Calculated values: minimum direct gap and density of crystals of space group P2_1/m

Each of the 11 crystals of space group P2_1/m below is given with its minimum direct gap and density. These were calculated with PBEsol in VASP.

```
crystal,minimum direct gap (eV),density (g/cm³)
Sc2Si2O7,4.618,3.5
SrTiO3,4.098,3.8
BaTiO3,4.015,4.4
La2Si2O7,4.932,4.6
Rb2AgPO4,2.172,4.7
LaHO2,4.068,5.5
Y2O3,2.733,5.6
GeSnO2,1.877,5.9
HfTiSe4,0.261,7.1
CuBiO2,1.181,8.0
Pb3TeSe2,0.347,8.4
```

The minimum direct gap ranges from 0.261 eV for HfTiSe4 to 4.932 eV for La2Si2O7. In general, the higher the density, the smaller the minimum direct gap. An exception is La2Si2O7. It has a higher density than SrTiO3 (4.6 g/cm³ and 3.8 g/cm³), yet a larger minimum direct gap (4.932 eV and 4.098 eV).